**Calculated Debye temperature and lattice parameter a of crystals with the cubic perovskite structure that contain fluorine**

Calculations with SIESTA at the PBE level yielded the Debye temperature and lattice parameter a reported below for 6 crystals with the cubic perovskite structure that contain fluorine.

```json
[
  {"crystal": "CsMnF3", "elastic Debye temperature (K)": 325, "a (Å)": 4.35},
  {"crystal": "KPdF3", "elastic Debye temperature (K)": 291, "a (Å)": 4.28},
  {"crystal": "KMnF3", "elastic Debye temperature (K)": 422, "a (Å)": 4.22},
  {"crystal": "KZnF3", "elastic Debye temperature (K)": 455, "a (Å)": 4.13},
  {"crystal": "KCoF3", "elastic Debye temperature (K)": 402, "a (Å)": 4.09},
  {"crystal": "KNiF3", "elastic Debye temperature (K)": 435, "a (Å)": 4.06}
]
```

A smaller lattice parameter a is mostly found in crystals whose Debye temperature is higher. For CsMnF3 and KPdF3 the tendency does not hold. With 325 K, the Debye temperature of CsMnF3 is higher than the 291 K of KPdF3, yet its lattice parameter a, 4.35 Å, is larger than 4.28 Å. The Debye temperature is highest for KZnF3 (455 K) and lowest for KPdF3 (291 K).